**Films that contain germanium: electron affinity, minimum direct gap and ionisation energy**

The workflow computed electron affinity, minimum direct gap and ionisation energy for 8 films that contain germanium. It used RPBE as the method and SIESTA as the program. The results are collected in the following table. The crystal structures were relaxed beforehand with PBE.

| crystal | crystal structure | film | electron affinity (eV) | minimum direct gap (eV) | ionisation energy (eV) |
|---|---|---|---|---|---|
| LiGeBO4(100) | I-4 | 4.6 Å | 2.900 | 3.9 | 6.8 |
| Ge2N2O(010) | Cmc2_1 | 11.7 Å | 4.696 | 1.7 | 6.4 |
| SiGeN2O(010) | Cm | 6.0 Å | 4.477 | 1.8 | 6.3 |
| Si3Ge2Sn(11-20) | P3m1 | 6.1 Å, H-capped | 3.092 | 1.6 | 4.7 |
| Ge5C(100) | Imm2 | 3.8 Å | 3.843 | 0.9 | 4.6 |
| GeSn(110) | zinc blende | 6.6 Å, H-capped | 3.489 | 1.1 | 4.6 |
| SiGe(11-20) | P3m1 | 7.9 Å, H-capped | 3.161 | 1.4 | 4.6 |
| GeSnN2(010) | Ima2 | 11.7 Å | 3.580 | 1.1 | 4.2 |

The minimum direct gap is largest for LiGeBO4(100) (3.9 eV) and smallest for Ge5C(100) (0.9 eV). Sorting by ionisation energy gives a rough picture of the minimum direct gap. Crystals with a higher ionisation energy mostly also have a larger minimum direct gap. Ge5C(100) and GeSnN2(010) are an example of an exception. Although the ionisation energy of Ge5C(100) is higher, at 4.6 eV against 4.2 eV, its minimum direct gap is smaller, at 0.9 eV against 1.1 eV.